### Crystals of space group I-4m2: basal-plane phonon-limited hole mobility at 300 K and formation energy

I ran r2SCAN calculations in VASP for 6 crystals of space group I-4m2. The table gives their basal-plane phonon-limited hole mobility at 300 K and formation energy. For the mobility, the bands were fitted to HSE06 in VASP, and the electron–phonon couplings come from a GGA in Quantum ESPRESSO.

| crystal | basal-plane phonon-limited hole mobility at 300 K (cm²/(V s)) | formation energy (eV/atom) |
|---|---|---|
| Zn2CdSeS2 | 58.6 | -0.86 |
| Zn2BeSeS2 | 97.4 | -0.97 |
| Al3As2P | 192.3 | -0.66 |
| Al2InAsP2 | 240.3 | -0.57 |
| AlGa2As3 | 310.9 | -0.51 |
| Ga2BP3 | 605.6 | -0.31 |

Crystals with a higher basal-plane phonon-limited hole mobility at 300 K mostly have a higher formation energy as well. It is a tendency, not a strict rule. Zn2BeSeS2 and Zn2CdSeS2 go against this. Zn2BeSeS2 has the higher basal-plane phonon-limited hole mobility at 300 K, 97.4 cm²/(V s) against 58.6 cm²/(V s). Yet its formation energy is lower, -0.97 eV/atom against -0.86 eV/atom.

For the 3 crystals that contain phosphorus, I get a mean formation energy of -0.51 eV/atom. The remaining ones give -0.78 eV/atom. The highest formation energy belongs to Ga2BP3, with -0.31 eV/atom. The lowest belongs to Zn2BeSeS2, with -0.97 eV/atom.